Crystals of four elements: calculated effective electron mass and effective hole mass

For this numerical experiment the effective electron mass and effective hole mass of 9 crystals of four elements were calculated with PBE+D3, using VASP, and the results are collected in the following table. The geometries entering the calculations had been obtained earlier by relaxation with PBE. The column giving the mean atomic mass is determined by the formula of each crystal rather than by the calculations.

| crystal | structure | electron mass (mₑ) | mean atomic mass (u) | hole mass (mₑ) |
|---|---|---|---|---|
| AlGa3In4O12 | R3 | 0.190 | 44 | 2.965 |
| Mg2ZnCdO4 | Amm2 | 0.259 | 36 | 2.456 |
| MgCdSe2O8 | C2/m | 0.415 | 35 | 1.855 |
| AgHgAsS3 | Cc | 0.543 | 80 | 1.132 |
| Al4GaBN6 | Cm | 0.319 | 23 | 0.753 |
| AlGaCu2S4 | I-4 | 0.179 | 44 | 0.533 |
| MgZn6CdO8 | Cm | 0.149 | 41 | 0.491 |
| AlGa2In2P5 | R3m | 0.088 | 55 | 0.199 |
| CsRb2Sn3I9 | P-3m1 | 0.093 | 120 | 0.046 |

Of all the crystals listed, AlGa3In4O12 shows the largest effective hole mass (2.965 mₑ) and CsRb2Sn3I9 the smallest (0.046 mₑ). A general tendency emerges from the data, in that a larger effective electron mass is usually found in crystals with a larger effective hole mass.

An exception to the trend appears when AlGa3In4O12 is compared with AgHgAsS3. The effective hole mass of AlGa3In4O12, 2.965 mₑ, is larger than that of AgHgAsS3, 1.132 mₑ, and still its effective electron mass is smaller, 0.190 mₑ against 0.543 mₑ. Averaged over the 4 crystals that contain oxygen, the effective hole mass comes to 1.942 mₑ, compared with 0.533 mₑ for the others.